# Crystals with the cubic perovskite structure, with Debye temperature, mean nearest-neighbour distance and elastic constant C12

Below are 11 crystals with the cubic perovskite structure, each with its Debye temperature, mean nearest-neighbour distance and elastic constant C12 as calculated with PBEsol in VASP 6.6.1.

| crystal | elastic Debye temperature (K) | mean nearest-neighbour distance (Å) | C12 (GPa) |
|---|---|---|---|
| RbGeI3 | 157.68 | 3.1442 | 6.8 |
| CsCdBr3 | 173.17 | 2.9712 | 17.3 |
| CsSnF3 | 231.16 | 2.5503 | 26.5 |
| PbBiO3 | 297.84 | 2.3355 | 72.6 |
| HfSnO3 | 448.98 | 2.2167 | 92.8 |
| CaSnO3 | 572.52 | 2.1783 | 82.3 |
| BaFeO3 | 552.04 | 2.1139 | 105.9 |
| NaMgF3 | 572.40 | 2.1105 | 35.1 |
| GaBiO3 | 471.93 | 2.0859 | 128.0 |
| LaCuO3 | 521.93 | 2.0686 | 119.0 |
| SrCuH3 | 467.29 | 2.0070 | 51.5 |

Crystals with a larger mean nearest-neighbour distance mostly have a lower Debye temperature. Compare CaSnO3 and SrCuH3. The mean nearest-neighbour distance of CaSnO3 is larger, 2.1783 Å against 2.0070 Å, but its Debye temperature is higher: 572.52 K against 467.29 K.